For 9 sheets that contain antimony, we calculated the energy above the bulk, layer spacing and band gap with rev-vdW-DF2 in VASP, and the results are listed in the table.

```
crystal,form,energy above the bulk (J/m²),layer spacing (Å),band gap (eV)
Ge2Sb4Te5Se3,2 layers,0.5,13.645,0.000
SbAsO4,2 layers,0.5,5.422,3.196
ScGe2SbS5,2 layers,0.4,15.341,0.000
Sb2S2O,2 layers,0.4,5.330,1.467
BiSbTe2S,2 layers,0.4,9.927,0.383
AlCuSb4Te8,2 layers,0.4,13.400,0.000
CoSbS3,2 layers,0.4,6.079,0.177
BiSbTe3,3 layers,0.4,10.227,0.340
In2SbCl,3 layers,-0.4,6.157,0.000
```

As a rule, the crystals with a larger band gap have a smaller layer spacing, though the rule is not strict. The tendency does not hold everywhere. Take BiSbTe2S and CoSbS3: BiSbTe2S has the larger band gap, 0.383 eV against 0.177 eV, but its layer spacing of 9.927 Å is larger than the 6.079 Å of CoSbS3. Another pair that goes against the trend is BiSbTe3 and In2SbCl. The band gap of BiSbTe3 is larger, 0.340 eV versus 0.000 eV, but its layer spacing of 10.227 Å is larger than the 6.157 Å of In2SbCl.